The table below lists the effective hole mass and minimum direct gap of 17 crystals that contain molybdenum, all calculated with GLLB-SC in GPAW. The crystal structures were relaxed beforehand with PBE+D3(BJ).

```
crystal	hole mass (mₑ)	minimum direct gap (eV)
WMoTeS3 (Pmn2_1)	0.855	1.577
W3MoSe8 (Pmm2)	0.917	1.449
Mo3Se2S4 (P1)	0.784	1.398
WMoSe3S (P3m1)	0.874	1.807
MoTeSe (Pmma)	1.622	1.137
Mo2SeS3 (P-3m1)	0.869	1.814
MoTeSe (P6_3mc)	1.082	1.561
WMoS4 (P-6m2)	0.670	1.849
MoSeS (R3m)	0.751	1.938
W3MoSe6S2 (P3m1)	1.127	0.814
Mo2TeSe3 (Pmc2_1)	1.077	1.300
WMoSe4 (Pmmn)	0.950	1.457
WMoSe4 (P-6m2)	0.925	1.645
W2Mo2Te3Se5 (P3m1)	1.204	1.109
Mo2Se3S (P2_1/m)	0.927	1.466
Mo4TeSe6S (Pm)	1.094	1.330
Mo4SeS7 (P3m1)	0.936	1.486
```

The minimum direct gap spans from 0.814 eV for W3MoSe6S2 up to 1.938 eV for MoSeS. If we compare the effective hole mass with the minimum direct gap, the one generally rises as the other falls, though not in every case. The tendency does not always hold. For MoTeSe (P6_3mc) the effective hole mass is 1.082 mₑ, for Mo3Se2S4 it is 0.784 mₑ. The minimum direct gap of MoTeSe (P6_3mc) is 1.561 eV, which is larger than the 1.398 eV of Mo3Se2S4.